We ran HSE06+D3(BJ) calculations in the unnamed code for 6 crystals of space group P6_3/mmc and report their minimum direct gaps in the following table. The relaxation of the structures was carried out with PBE, before the calculations reported here. Unlike the other columns, the mean atomic mass is simply worked out from the formula.

| crystal | mean atomic mass (u) | minimum direct gap (eV) |
|---|---|---|
| AlCuO2 | 30.63 | 4.0 |
| GaCuO2 | 41.32 | 3.5 |
| GaInO3 | 46.51 | 3.1 |
| BaZrS3 | 64.95 | 0.7 |
| BaSnS3 | 70.44 | 1.4 |
| BaHfS3 | 82.40 | 0.9 |

At the top of the range in minimum direct gap sits AlCuO2 with 4.0 eV, and at the bottom BaZrS3 with 0.7 eV. In most cases, the crystal with the higher mean atomic mass has the smaller minimum direct gap. Against the tendency, the minimum direct gap of BaSnS3 is larger than that of BaZrS3 (1.4 eV against 0.7 eV), even though BaSnS3 has the higher mean atomic mass (70.44 u against 64.95 u). The 3 crystals that contain sulfur have a mean minimum direct gap of 1.0 eV, the others one of 3.5 eV.